Calculated here with PET-OMat-S in UPET: longitudinal speed of sound, estimated Vickers hardness, transverse speed of sound and volume per atom of 10 crystals of space group Cm, one row per crystal.

| crystal | longitudinal speed of sound (km/s) | estimated Vickers hardness (GPa) | transverse speed of sound (km/s) | volume per atom (Å³) |
|---|---|---|---|---|
| Ga3In2Sb4As | 3.7 | 3.66 | 2.13 | 31.115 |
| AlGa4InSb6 | 3.9 | 3.86 | 2.23 | 31.092 |
| In4SbAs2P | 3.9 | 3.52 | 2.12 | 30.474 |
| Si3Ge2Sn | 5.5 | 6.46 | 3.25 | 23.700 |
| AlGa2In2P5 | 5.5 | 6.03 | 3.16 | 22.908 |
| SiGe3 | 5.3 | 7.19 | 3.27 | 22.886 |
| Al3Ga2InP6 | 6.4 | 6.65 | 3.64 | 21.731 |
| AlIn2BP4 | 5.7 | 6.02 | 3.19 | 20.755 |
| Si9C | 8.7 | 9.91 | 5.18 | 17.995 |
| B3SbAsP | 7.3 | 16.13 | 4.64 | 14.483 |

The largest volume per atom in the table belongs to Ga3In2Sb4As (31.115 Å³), the smallest volume per atom to B3SbAsP (14.483 Å³). Crystals with a larger volume per atom tend to have a lower longitudinal speed of sound, though not in every case. Not every pair follows the tendency. The volume per atom of Si3Ge2Sn is larger than that of SiGe3 (23.700 Å³ versus 22.886 Å³), while its longitudinal speed of sound of 5.5 km/s is higher than the 5.3 km/s of SiGe3. Among the 6 crystals that contain indium, the mean volume per atom comes to 26.346 Å³, while the others have a mean of 19.766 Å³.

Not all of these crystals are known to be makeable, and calculations like these cannot tell. Some are paper crystals only.